Films that contain oxygen compared by work function and net spin moment per atom

The following values of the work function and net spin moment per atom refer to 6 films that contain oxygen and were obtained from vdW-DF-cx calculations performed with SIESTA. The calculations start from structures that had already been relaxed at the PBEsol level.

```
crystal         crystal structure                     film  work function (eV)  net moment per atom (μB)
CrAg2O2(10-10)                  –  10 Å, Ag at the surface                4.43                       0.5
Mn2ZnO6(10-10)              P-31m                   12.4 Å                6.87                       0.4
NaNiO2(100)                  C2/m                    7.5 Å                5.61                       0.2
HfVO4(001)                   P2_1                    5.0 Å                2.84                       0.2
TiVO4(100)                P-42_1m                    4.6 Å                5.02                       0.2
VO2(001)                 P4_2/mnm                    4.2 Å                4.62                       0.1
```

Comparing the work function with the net spin moment per atom across the table reveals no evident trend. Of all entries, the net spin moment per atom is largest for CrAg2O2(10-10) and smallest for VO2(001), the values being 0.5 μB and 0.1 μB respectively. Of the crystals listed, 3 contain vanadium. Their net spin moment per atom averages 0.2 μB, while the remaining crystals average 0.4 μB.